Defect formation energy and gap between filled and empty levels of point defects in crystals that contain aluminium

The data set covers 12 point defects in crystals that contain aluminium. For each of them it gives the defect formation energy and gap between filled and empty levels, calculated with PBE using ABINIT.

```
crystal     crystal structure                                                                 defect  defect formation energy (eV)  gap between filled and empty levels (eV)
GaAlP2                  P-4m2                      Al-on-Ga antisite (site 1 of 2), cell of 24 atoms                          −0.4                                     1.587
Al3Ga2InP6               P31m                                    In-on-Al antisite, cell of 36 atoms                           0.9                                     1.530
AlGaInN3                   Cm                      In-on-Ga antisite (site 1 of 2), cell of 36 atoms                           1.2                                     1.225
AlGa3In2N6               P3m1                      Al-on-In antisite (site 1 of 2), cell of 36 atoms                          −3.5                                     0.741
ScAlGaN3                 P3m1                                       N interstitial, cell of 37 atoms                           2.6                                     0.572
YAl2N3                  P-3m1                                     N-on-Al antisite, cell of 24 atoms                           9.0                                     0.484
ScAlSb2                   R3m            Al-on-Sb antisite (next to 3 Al and 1 Sc), cell of 28 atoms                           2.4                                     0.426
AlB2P3                   P3m1                        B-on-P antisite (next to 4 B), cell of 24 atoms                           2.8                                     0.000
Al5GaAs5P                  Pm                             As vacancy (site 2 of 5), cell of 23 atoms                           3.8                                     0.000
ScAlN2                   C2/m  Al vacancy, +1% biaxial strain in the (11-20) plane, cell of 35 atoms                           7.6                                     0.000
Sc4AlN5                  C2/m                    N vacancy (next to 2 Al and 4 Sc), cell of 29 atoms                           3.1                                     0.000
Al3In2N5                 R-3m                              N vacancy (site 1 of 3), cell of 39 atoms                           2.6                                     0.000
```

The 6 crystals that contain gallium have a mean gap between filled and empty levels of 0.943 eV. For the others, the mean is 0.152 eV. A higher defect formation energy usually comes with a smaller gap between filled and empty levels in this table, with some exceptions. One exception is the N-on-Al antisite in YAl2N3: its defect formation energy is higher than that of the B-on-P antisite in AlB2P3 (9.0 eV against 2.8 eV), yet its gap between filled and empty levels is larger, at 0.484 eV against 0.000 eV.

The defects are neutral, and their energies are for atoms exchanged with the pure elements.